**Crystals that contain niobium: formation energy and c-axis phonon-limited resistivity at 300 K**

Calculated formation energy and c-axis phonon-limited resistivity at 300 K for 12 crystals that contain niobium. Method: r2SCAN. Code: the unnamed code. Mean atomic mass is not a calculated result. It follows from the formula.

```
crystal    structure  mean atomic mass (u)  formation energy (eV/atom)  c-axis phonon-limited resistivity at 300 K (μΩ cm)
TiNbAlW         P4mm                  87.9                     −0.2532                                                82.9
Nb2Al3Pt    P6_3/mmc                  77.0                     −0.7728                                                 9.1
Ta2NbCN2        P3m1                  82.5                     −1.0117                                               175.7
Nb3In         P4/mmm                  98.4                     −0.0858                                                45.7
NbAl5Ni4      P4/mmm                  46.3                     −0.6257                                                15.7
Nb2Mo2CN3       P3m1                  54.0                     −0.7279                                                87.5
NbAl5Rh4      P4/mmm                  63.9                     −1.0066                                                14.1
Nb4AlSiN2      P-6m2                  56.8                     −0.7791                                               388.2
NbSi2         I4/mmm                  49.7                     −0.4204                                                14.0
Nb2P3          P-6m2                  55.7                     −0.7935                                               173.2
NbN            P-62m                  53.5                     −1.3393                                                15.6
Nb4Al3        P6/mmm                  64.7                     −0.3407                                                30.2
```

Sorting by c-axis phonon-limited resistivity at 300 K says little about mean atomic mass here. Similar c-axis phonon-limited resistivity at 300 K, different mean atomic mass: Ta2NbCN2 (175.7 μΩ cm, 82.5 u) and Nb2P3 (173.2 μΩ cm, 55.7 u). For c-axis phonon-limited resistivity at 300 K, Nb4AlSiN2 is at the top with 388.2 μΩ cm and Nb2Al3Pt at the bottom with 9.1 μΩ cm. Of these crystals, 4 contain nitrogen. Their c-axis phonon-limited resistivities at 300 K average 166.8 μΩ cm, against 48.1 μΩ cm for the others. These calculations do not show whether all of these crystals can be made. Some exist only on paper.